# Transverse speed of sound, mean nearest-neighbour distance and Poisson's ratio for a set of crystals of space group P2/m

The table below lists the transverse speed of sound, mean nearest-neighbour distance and Poisson's ratio of 11 crystals of space group P2/m, calculated with MACE-MPA-0 in MACE 0.3.16.

| crystal | transverse speed of sound (km/s) | mean nearest-neighbour distance (Å) | Poisson's ratio |
|---|---|---|---|
| Ti3Ta2Ru5 | 2.39 | 2.67 | 0.3707 |
| Ni2Pt3Ru5 | 2.96 | 2.59 | 0.3038 |
| In4Co7Au | 2.12 | 2.58 | 0.3490 |
| MnFe2Ni | 3.00 | 2.52 | 0.2614 |
| Fe3Co2Ni | 3.10 | 2.47 | 0.3202 |
| Co3Ni | 3.31 | 2.46 | 0.2974 |
| CaIn2C2 | 2.26 | 2.29 | 0.3217 |
| YSc2AlN4 | 5.20 | 2.23 | 0.2314 |
| Ca4SnPbO8 | 3.25 | 2.22 | 0.2868 |
| IrRu3O8 | 3.14 | 1.97 | 0.3530 |
| Ti3GeO8 | 4.79 | 1.94 | 0.2717 |

There is a general tendency for the mean nearest-neighbour distance to be smaller in crystals whose transverse speed of sound is higher. The tendency does not hold for MnFe2Ni and CaIn2C2. Although the transverse speed of sound of MnFe2Ni is higher (3.00 km/s, compared with 2.26 km/s), its mean nearest-neighbour distance of 2.52 Å is larger than the 2.29 Å of CaIn2C2. For Fe3Co2Ni and IrRu3O8 the transverse speed of sound is 3.10 km/s and 3.14 km/s, nearly equal, whereas the mean nearest-neighbour distance is clearly different, 2.47 Å and 1.97 Å.